Shear modulus, density and lattice parameter a of crystals with the cubic perovskite structure

The following 11 crystals with the cubic perovskite structure are listed with their shear modulus, density and lattice parameter a, as calculated with PBEsol in the program VASP 6.6.1.

| crystal | shear modulus (GPa) | density (g/cm³) | a (Å) |
|---|---|---|---|
| TlPbI3 | 5.9 | 5.605 | 6.1686 |
| KPbBr3 | 7.7 | 4.005 | 5.8626 |
| KTaSe3 | 34.6 | 5.896 | 5.0488 |
| KSnF3 | 14.2 | 3.552 | 4.6482 |
| CsMnF3 | 31.4 | 5.156 | 4.3006 |
| BaCuF3 | 4.8 | 5.820 | 4.1903 |
| SrWO3 | 80.1 | 8.459 | 3.9730 |
| BaFeO3 | 98.5 | 6.729 | 3.9043 |
| YCuO3 | 89.0 | 6.388 | 3.7351 |
| LuCuO3 | 85.2 | 9.260 | 3.7176 |
| CaFeH3 | 73.2 | 3.946 | 3.4659 |

- Among these crystals, the shear modulus is highest for BaFeO3 and lowest for BaCuF3, at 98.5 GPa and 4.8 GPa respectively.
- There is a tendency for the lattice parameter a to be smaller where the shear modulus is higher.
- The trend does not hold everywhere. Compared with BaCuF3, KTaSe3 has a higher shear modulus (34.6 GPa against 4.8 GPa), but its lattice parameter a is larger (5.0488 Å against 4.1903 Å).
- Taking the 4 crystals that contain oxygen as a group, their mean shear modulus is 88.2 GPa. The remaining crystals average 24.5 GPa.